For 6 point defects in crystals that contain scandium, we calculated distance to the site's neighbours, substitution energy and maximum gap near the Fermi level with rev-vdW-DF2 in VASP 6.6.1. The results are in the table.

```
crystal     crystal structure                      defect  mean distance to neighbours (Å)  substitution energy (eV)  max. gap near the Fermi level (eV)
Sc2Ge2S5                P-3m1  Mg-doped, cell of 36 atoms                           2.7226                      2.43                               0.992
ScAlSe3                  P3m1  Sn-doped, cell of 35 atoms                           2.7314                      2.00                               1.054
Sc4GeTe7                P-3m1  As-doped, cell of 36 atoms                           2.8307                      0.48                               0.279
ScGe2SbTe5               P3m1  Hf-doped, cell of 36 atoms                           2.9193                      1.42                               0.390
ScGeSbTe4                 R3m  Li-doped, cell of 28 atoms                           2.9288                     -0.85                               0.273
Sc2Ge2Te5               P-3m1  Sn-doped, cell of 36 atoms                           3.1069                      2.46                               0.686
```

In most cases, the crystal with the larger maximum gap near the Fermi level also has the higher substitution energy. The trend fails for Sn-doped ScAlSe3 and Sn-doped Sc2Ge2Te5. Sn-doped ScAlSe3 has the larger maximum gap near the Fermi level of the two, 1.054 eV against 0.686 eV. Still, its substitution energy is lower, at 2.00 eV against 2.46 eV. Of all crystals here, Sn-doped ScAlSe3 has the largest maximum gap near the Fermi level (1.054 eV) and Li-doped ScGeSbTe4 the smallest maximum gap near the Fermi level (0.273 eV).